**Density, formation energy and mean nearest-neighbour distance for a set of crystals that contain thallium**

Using SIESTA 5.4.2 at the PBEsol level, we obtained the density, formation energy and mean nearest-neighbour distance of 7 crystals that contain thallium, as listed below. The column of mean atomic masses follows from the composition alone and required no calculation.

| crystal | structure | density (g/cm³) | formation energy (eV/atom) | mean nearest-neighbour distance (Å) | mean atomic mass (u) |
|---|---|---|---|---|---|
| CsTlCl3 | Fm-3m | 4.46 | −1.593 | 2.8949 | 89 |
| CsTlBr3 | Fm-3m | 5.11 | −1.467 | 3.0525 | 115 |
| CsTlF3 | Fm-3m | 6.18 | −2.440 | 2.4570 | 79 |
| ScTlCu2O4 | P-3m1 | 6.57 | −1.498 | 1.9150 | 55 |
| InTlSeS | P4/mmm | 7.27 | −0.401 | 2.8993 | 108 |
| TlNi2S2 | I4/mmm | 7.33 | −0.408 | 2.4367 | 77 |
| TlAuGe | P6_3mc | 11.86 | 0.147 | 2.7424 | 158 |

CsTlBr3 shows the largest mean nearest-neighbour distance in the set, 3.0525 Å, and ScTlCu2O4 the smallest, 1.9150 Å. With few exceptions, the mean atomic mass is higher where the mean nearest-neighbour distance is larger. For InTlSeS and TlAuGe, the trend does not hold: the mean nearest-neighbour distance is 2.8993 Å for InTlSeS and 2.7424 Å for TlAuGe, whereas the mean atomic mass is 108 u and 158 u, respectively, so the mean atomic mass of InTlSeS is lower. Down the group, the mean nearest-neighbour distance increases monotonically (CsTlF3 2.4570 Å, CsTlCl3 2.8949 Å, CsTlBr3 3.0525 Å).